The volume per atom, Fermi velocity and density of states near the Fermi level of 6 crystals that contain tellurium were calculated with PBE, using GPAW, and are given in the table.

| crystal | structure | volume per atom (Å³) | mean Fermi velocity (×10⁵ m/s) | DOS within 0.2 eV of the Fermi level (states/eV per atom) |
|---|---|---|---|---|
| CuTe | zinc blende | 25.6 | 6.0 | 0.78 |
| BiTe | R-3m | 33.5 | 11.2 | 0.67 |
| MnCoTe | half-Heusler | 16.7 | 4.3 | 0.45 |
| AgTe2Se | I4/mmm | 26.2 | 8.9 | 0.39 |
| MgZnTe2 | R-3m | 25.3 | 4.3 | 0.28 |
| Zn2TeSe | Amm2 | 23.4 | 4.8 | 0.25 |

The largest volume per atom belongs to BiTe (33.5 Å³), the smallest volume per atom to MnCoTe (16.7 Å³). Fermi velocity tends to be higher where volume per atom is larger. Compare MgZnTe2 and Zn2TeSe. MgZnTe2 has a larger volume per atom (25.3 Å³ vs 23.4 Å³), but its Fermi velocity is lower: 4.3 ×10⁵ m/s vs 4.8 ×10⁵ m/s.